Using VASP with r2SCAN+D3(BJ), the formation energy and density were calculated for 7 crystals of three elements, and the results are gathered in the table. Unlike the other columns, the mean atomic mass comes from the formula alone rather than from the calculations.

\begin{tabular}{lrrrr}
\hline
crystal & structure & formation energy (eV/atom) & mean atomic mass (u) & density (g/cm³) \\
\hline
GaAgO2 & R-3m & -1.472 & 52.4 & 7.3 \\
Ti2Te3Se & P2\_1/m & -0.938 & 92.9 & 5.9 \\
Sn3Se2S4 & C2/m & -0.528 & 71.4 & 4.9 \\
Ga4Se3S & P3m1 & -0.707 & 68.5 & 4.8 \\
Zn2PBr & P3m1 & -0.521 & 60.4 & 4.3 \\
AlB7As8 & Fmm2 & 0.388 & 43.9 & 3.8 \\
MgSiP2 & I-42d & -0.525 & 28.6 & 2.3 \\
\hline
\end{tabular}

Among these crystals, AlB7As8 has the highest formation energy at 0.388 eV/atom, while GaAgO2 has the lowest at -1.472 eV/atom. Broadly, crystals with a higher density tend to have a lower formation energy. Sn3Se2S4 does not fit this tendency: its density is higher than that of Ga4Se3S (4.9 g/cm³ against 4.8 g/cm³), yet its formation energy is higher (-0.528 eV/atom against -0.707 eV/atom).